Values of volume per atom and Drude plasma energy for crystals of two elements

Below are 20 crystals of two elements. Their volume per atom and Drude plasma energy come from calculations with PBEsol, run in the unnamed code.

```
crystal   structure  volume per atom (Å³)  Drude plasma energy (eV)
TaV       CsCl type                  15.4                       8.4
Al3Ni          Pmmm                  13.8                       7.8
LiAg      CsCl type                  15.0                       7.7
LuC2         I4/mmm                  12.3                       7.5
SnP            I4mm                  21.7                       7.5
In2Ag        P4/mmm                  22.3                       7.4
PtRu5         P-6m2                  13.6                       7.2
Pt2Si3        P-3m1                  15.8                       6.8
TiTa3          Cmmm                  17.4                       6.6
Al2Ru        P4/mmm                  16.5                       6.5
Ir3Si2        P-3m1                  14.0                       6.4
NiSb      NiAs type                  16.8                       6.4
AlNi        WC type                  12.2                       6.2
PdTe2     CdI2 type                  23.9                       5.7
Ir3Si    Cu3Au type                  13.6                       5.2
TiGa      CsCl type                  15.3                       4.8
HfRu      CsCl type                  16.5                       4.4
ScSb      rock salt                  24.4                       3.1
TiCu           P3m1                  14.1                       2.8
MoP2           C2/m                  14.3                       2.5
```

- For the volume per atom, the two ends of the range are ScSb and AlNi. ScSb sits at the top with 24.4 Å³, and AlNi sits at the bottom with 12.2 Å³.
- The Drude plasma energy and the volume per atom show no clear relation in this table.
- Although LuC2 and In2Ag agree closely in Drude plasma energy (7.5 eV against 7.4 eV), they differ clearly in volume per atom. The values are 12.3 Å³ and 22.3 Å³.